## The effective electron mass, formation energy, density and volume per atom of crystals of space group P2/m compared

For this exercise we take 9 crystals of space group P2/m and tabulate their effective electron mass, formation energy, density and volume per atom, values that were calculated with PBE using VASP 6.6.1.

```
crystal       electron mass (mₑ)  formation energy (eV/atom)  density (g/cm³)  volume per atom (Å³)
BaSnF6                     0.670                     -2.7526              4.5                16.888
Cd4SiSnO8                  0.151                     -1.4508              7.0                12.357
LuScO3                     1.021                     -3.5215              7.4                12.028
GeSn3O8                    0.164                     -1.6036              6.5                11.883
Y4PClO4                    0.729                     -3.0297              4.7                17.046
Y6ScInN8                   0.239                     -1.4781              5.9                14.128
YSc2Al3N6                  0.302                     -1.2773              4.3                11.130
ZnHgPb6Se8                 0.177                     -0.4753              7.5                29.500
Al2GaInCu4O8               0.528                     -1.6037              5.6                11.538
```

As a rule, though not without exceptions, a larger effective electron mass goes together with a lower formation energy in this table. One exception is YSc2Al3N6 compared with GeSn3O8. Its effective electron mass of 0.302 mₑ exceeds the 0.164 mₑ of GeSn3O8, while its formation energy of -1.2773 eV/atom is higher than the -1.6036 eV/atom of GeSn3O8. The effective electron mass is largest for LuScO3, at 1.021 mₑ, and smallest for Cd4SiSnO8, at 0.151 mₑ.